Computed minimum direct gap, electron affinity and ionisation energy across films with (001) faces

For each of 14 films with (001) faces, the table gives the minimum direct gap, electron affinity and ionisation energy as calculated with LAK in VASP. Structures come from an earlier relaxation with r2SCAN.

```json
[
  {"crystal": "Li4HN(001)", "crystal structure": "I4_1/a", "film": "7.4 Å", "minimum direct gap (eV)": 1.13, "electron affinity (eV)": 1.540, "ionisation energy (eV)": 2.47},
  {"crystal": "Hf2N2O(001)", "crystal structure": "C2/c", "film": "4.8 Å", "minimum direct gap (eV)": 0.96, "electron affinity (eV)": 2.232, "ionisation energy (eV)": 2.78},
  {"crystal": "YN(001)", "crystal structure": "rock salt", "film": "7.3 Å", "minimum direct gap (eV)": 0.95, "electron affinity (eV)": 2.446, "ionisation energy (eV)": 3.40},
  {"crystal": "BaSrTe2(001)", "crystal structure": "–", "film": "13 Å, Ba at the surface", "minimum direct gap (eV)": 2.06, "electron affinity (eV)": 2.170, "ionisation energy (eV)": 4.23},
  {"crystal": "Si(001)", "crystal structure": "Ia-3", "film": "13.3 Å, H-capped", "minimum direct gap (eV)": 0.56, "electron affinity (eV)": 3.916, "ionisation energy (eV)": 4.47},
  {"crystal": "PbS(001)", "crystal structure": "rock salt", "film": "11.8 Å", "minimum direct gap (eV)": 2.06, "electron affinity (eV)": 2.582, "ionisation energy (eV)": 4.64},
  {"crystal": "SrTe(001)", "crystal structure": "–", "film": "13 Å, Sr at the surface", "minimum direct gap (eV)": 2.38, "electron affinity (eV)": 2.408, "ionisation energy (eV)": 4.79},
  {"crystal": "Ge(001)", "crystal structure": "diamond", "film": "8.5 Å, H-capped", "minimum direct gap (eV)": 1.88, "electron affinity (eV)": 3.087, "ionisation energy (eV)": 4.97},
  {"crystal": "KSbS2(001)", "crystal structure": "C2/c", "film": "5.8 Å", "minimum direct gap (eV)": 1.79, "electron affinity (eV)": 3.209, "ionisation energy (eV)": 5.00},
  {"crystal": "HfO2(001)", "crystal structure": "P4_2/mnm", "film": "4.8 Å", "minimum direct gap (eV)": 2.85, "electron affinity (eV)": 2.240, "ionisation energy (eV)": 5.09},
  {"crystal": "SrCaTe2(001)", "crystal structure": "–", "film": "13 Å, Ca at the surface", "minimum direct gap (eV)": 2.39, "electron affinity (eV)": 2.776, "ionisation energy (eV)": 5.16},
  {"crystal": "MgGeO3(001)", "crystal structure": "Pnma", "film": "5.0 Å", "minimum direct gap (eV)": 3.04, "electron affinity (eV)": 3.621, "ionisation energy (eV)": 6.52},
  {"crystal": "SnO2(001)", "crystal structure": "Fd-3m", "film": "6.7 Å", "minimum direct gap (eV)": 1.68, "electron affinity (eV)": 4.849, "ionisation energy (eV)": 6.52},
  {"crystal": "NbInO4(001)", "crystal structure": "P2/c", "film": "10.3 Å", "minimum direct gap (eV)": 3.23, "electron affinity (eV)": 3.847, "ionisation energy (eV)": 7.08}
]
```

As a tendency, a higher ionisation energy goes with a larger minimum direct gap. Compare SnO2(001) with SrTe(001): the ionisation energy is 6.52 eV against 4.79 eV, so higher for SnO2(001), while the minimum direct gap of SnO2(001) is smaller, 1.68 eV against 2.38 eV.

Si(001) relative to Li4HN(001) is a further case. Its ionisation energy is higher (4.47 eV and 2.47 eV respectively), whereas its minimum direct gap is smaller (0.56 eV and 1.13 eV respectively). Values of minimum direct gap range from 0.56 eV for Si(001) to 3.23 eV for NbInO4(001). Of the entries, 3 contain nitrogen. Their mean minimum direct gap is 1.01 eV, compared with 2.17 eV for the others.